We calculated the surface energy, ionisation energy and minimum direct gap of 15 films that contain magnesium with PBEsol, using GPAW, and the results are collected in the following table.

```json
[
  {"crystal": "MgF2(110)", "crystal structure": "rutile", "film": "6.5 Å", "surface energy (J/m²)": 0.6, "ionisation energy (eV)": 9.14, "minimum direct gap (eV)": 6.101},
  {"crystal": "MgGeO3(001)", "crystal structure": "C2/m", "film": "6.2 Å", "surface energy (J/m²)": 0.6, "ionisation energy (eV)": 7.01, "minimum direct gap (eV)": 2.982},
  {"crystal": "MgZnSe2(110)", "crystal structure": "I-42d", "film": "6.2 Å", "surface energy (J/m²)": 0.5, "ionisation energy (eV)": 5.87, "minimum direct gap (eV)": 2.326},
  {"crystal": "MgZn3O4(11-20)", "crystal structure": "P3m1", "film": "8.1 Å", "surface energy (J/m²)": 1.1, "ionisation energy (eV)": 5.87, "minimum direct gap (eV)": 1.653},
  {"crystal": "Mg4TeSeS2(11-20)", "crystal structure": "P3m1", "film": "6.3 Å", "surface energy (J/m²)": 0.5, "ionisation energy (eV)": 5.74, "minimum direct gap (eV)": 2.583},
  {"crystal": "Mg3HgTe3S(11-20)", "crystal structure": "P3m1", "film": "8.9 Å", "surface energy (J/m²)": 0.3, "ionisation energy (eV)": 5.50, "minimum direct gap (eV)": 1.737},
  {"crystal": "MgZnCdTe3(10-10)", "crystal structure": "P6_3mc", "film": "3.9 Å", "surface energy (J/m²)": 0.3, "ionisation energy (eV)": 5.41, "minimum direct gap (eV)": 2.023},
  {"crystal": "MgSiP2(110)", "crystal structure": "I-42d", "film": "8.1 Å", "surface energy (J/m²)": 0.9, "ionisation energy (eV)": 5.40, "minimum direct gap (eV)": 1.073},
  {"crystal": "MgGeP2(110)", "crystal structure": "I-42d", "film": "6.1 Å", "surface energy (J/m²)": 0.8, "ionisation energy (eV)": 5.31, "minimum direct gap (eV)": 0.548},
  {"crystal": "MgPbSeC(11-20)", "crystal structure": "R3m", "film": "3.9 Å", "surface energy (J/m²)": 0.5, "ionisation energy (eV)": 5.16, "minimum direct gap (eV)": 0.731},
  {"crystal": "Mg5ZnO6(100)", "crystal structure": "C2/m", "film": "12.7 Å", "surface energy (J/m²)": 1.0, "ionisation energy (eV)": 5.07, "minimum direct gap (eV)": 3.391},
  {"crystal": "MgSiAs2(11-20)", "crystal structure": "P3m1", "film": "8.0 Å", "surface energy (J/m²)": 0.3, "ionisation energy (eV)": 4.93, "minimum direct gap (eV)": 0.759},
  {"crystal": "Mg2Pt3O8(0001)", "crystal structure": "R-3m", "film": "4.8 Å", "surface energy (J/m²)": 0.8, "ionisation energy (eV)": 4.40, "minimum direct gap (eV)": 1.627},
  {"crystal": "CaMg2Bi2(0001)", "crystal structure": "P-3m1", "film": "7.6 Å", "surface energy (J/m²)": 0.6, "ionisation energy (eV)": 3.93, "minimum direct gap (eV)": 0.738},
  {"crystal": "Mg2Sn(110)", "crystal structure": "antifluorite", "film": "9.5 Å", "surface energy (J/m²)": 0.7, "ionisation energy (eV)": 3.77, "minimum direct gap (eV)": 0.290}
]
```

For most of the crystals, a higher ionisation energy goes together with a larger minimum direct gap. Not all crystals follow this pattern. The ionisation energy is higher for MgZn3O4(11-20) (5.87 eV) than for Mg5ZnO6(100) (5.07 eV), whereas the minimum direct gap of MgZn3O4(11-20) (1.653 eV) is smaller than that of Mg5ZnO6(100) (3.391 eV). The trend is also broken by MgGeP2(110) relative to Mg2Pt3O8(0001): despite a higher ionisation energy (5.31 eV versus 4.40 eV), MgGeP2(110) shows a minimum direct gap of 0.548 eV, which is smaller than the 1.627 eV of Mg2Pt3O8(0001). Comparable values of the ionisation energy (5.16 eV for MgPbSeC(11-20), 5.07 eV for Mg5ZnO6(100)) are accompanied by distinctly different values of the minimum direct gap (0.731 eV and 3.391 eV).